Sheets that contain sulfur: effective hole mass and mean nearest-neighbour distance

This table covers 9 sheets that contain sulfur. Its columns hold the effective hole mass and mean nearest-neighbour distance, which we obtain from PBE+D3(BJ) calculations in the unnamed plane-wave code.

```
crystal             form  hole mass (mₑ)  mean nearest-neighbour distance (Å)
SiS2        single layer           1.436                                 2.14
NbReMoS6        2 layers           1.229                                 2.40
W2SeS3          2 layers           1.025                                 2.43
Hg3AsSe3SI      3 layers           0.485                                 2.53
InS             2 layers           1.275                                 2.53
SnS2            2 layers           0.451                                 2.58
ZrHf2Se4S2  single layer           0.181                                 2.60
SnSeS       single layer           0.401                                 2.63
Sn4Se5S3        2 layers           0.407                                 2.65
```

The mean nearest-neighbour distance ranges from 2.14 Å for SiS2 to 2.65 Å for Sn4Se5S3. Where the mean nearest-neighbour distance is larger, the effective hole mass tends to be smaller. Compare Sn4Se5S3 and ZrHf2Se4S2. The mean nearest-neighbour distance of Sn4Se5S3 is larger, 2.65 Å against 2.60 Å, but its effective hole mass is larger: 0.407 mₑ against 0.181 mₑ.